The Poisson's ratio, formation energy and transverse speed of sound shown here for 15 crystals of space group Pm that contain nitrogen are calculated values. UPET was used, with PET-OMAD-S as the method.

\begin{tabular}{lrrr}
\hline
crystal & Poisson's ratio & formation energy (eV/atom) & transverse speed of sound (km/s) \\
\hline
Sc4Al3GaN8 & 0.2144 & -1.50 & 5.72 \\
ZrHfCN & 0.2292 & -1.51 & 3.87 \\
TaNbW2C2N2 & 0.2331 & -0.75 & 3.99 \\
Sr3CaBr2N2 & 0.2360 & -1.45 & 2.65 \\
Zr3Hf5C2N6 & 0.2442 & -1.75 & 3.67 \\
Zr7HfC2N6 & 0.2470 & -1.75 & 4.20 \\
Al3Ga2B3N8 & 0.2519 & -0.98 & 5.72 \\
Hf6CN3 & 0.2563 & -1.45 & 2.85 \\
SiGe4SnN8 & 0.2796 & -0.25 & 3.67 \\
ZnGa2SnN4 & 0.2837 & -0.30 & 3.54 \\
ZnAl2SnN4 & 0.2855 & -0.72 & 4.05 \\
AlGa4In3N8 & 0.2954 & -0.44 & 3.48 \\
In4As2PN & 0.3164 & -0.05 & 2.21 \\
AlIn5Sb4AsN & 0.3183 & 0.01 & 1.89 \\
NbZn2BiN4 & 0.3189 & -0.12 & 2.64 \\
\hline
\end{tabular}

Averaged over the 4 crystals that contain hafnium, the formation energy is -1.61 eV/atom. For the remaining crystals, the average is -0.60 eV/atom. A tendency can be seen for the Poisson's ratio to be higher in crystals whose formation energy is higher. TaNbW2C2N2 and Zr7HfC2N6 go against this. Although the formation energy of TaNbW2C2N2 (-0.75 eV/atom) is higher than that of Zr7HfC2N6 (-1.75 eV/atom), a lower Poisson's ratio is obtained for TaNbW2C2N2: 0.2331 against 0.2470.